The table lists the mean nearest-neighbour distance and surface energy of 14 films with (11-20) faces, calculated with SevenNet-l3i5 in SevenNet.

| crystal | crystal structure | film | mean nearest-neighbour distance (Å) | surface energy (J/m²) |
|---|---|---|---|---|
| GaInSb2(11-20) | R3m | 8.9 Å | 2.7153 | 0.30 |
| Cs2O(11-20) | R-3m | 4.1 Å | 2.6439 | 0.17 |
| CdHgTeS(11-20) | P3m1 | 8.7 Å | 2.5689 | 0.06 |
| ZnHgSe2(11-20) | R3m | 6.3 Å | 2.5005 | 0.21 |
| Ga2SbAs(11-20) | P3m1 | 6.3 Å | 2.4974 | 0.41 |
| Al4CuRu(11-20) | R-3m | 8.2 Å | 2.4858 | 1.26 |
| Ca2BrN(11-20) | R-3m | 7.3 Å | 2.4575 | 0.63 |
| GaP(11-20) | wurtzite | 3.8 Å | 2.3146 | 0.54 |
| FeNiCu(11-20) | P3m1 | 3.7 Å | 2.3114 | 1.68 |
| TaNbC2(11-20) | R-3m | 9.4 Å | 2.1690 | 2.44 |
| ZrHfN2(11-20) | P-6m2 | 4.8 Å | 2.1370 | 2.19 |
| TaNb3N4(11-20) | P-6m2 | 6.0 Å | 2.1050 | 1.80 |
| Si2GeC(11-20) | R3m | 5.1 Å | 2.0107 | 0.77 |
| Ga2CO(11-20) | P3m1 | 10.0 Å | 1.9403 | 1.01 |

At the extremes of surface energy stand TaNbC2(11-20) with 2.44 J/m² and CdHgTeS(11-20) with 0.06 J/m². In most pairs of crystals, the one with the larger mean nearest-neighbour distance has the lower surface energy. The trend fails for TaNbC2(11-20) against Ga2CO(11-20). With the larger mean nearest-neighbour distance (2.1690 Å against 1.9403 Å), TaNbC2(11-20) has the higher surface energy (2.44 J/m² against 1.01 J/m²).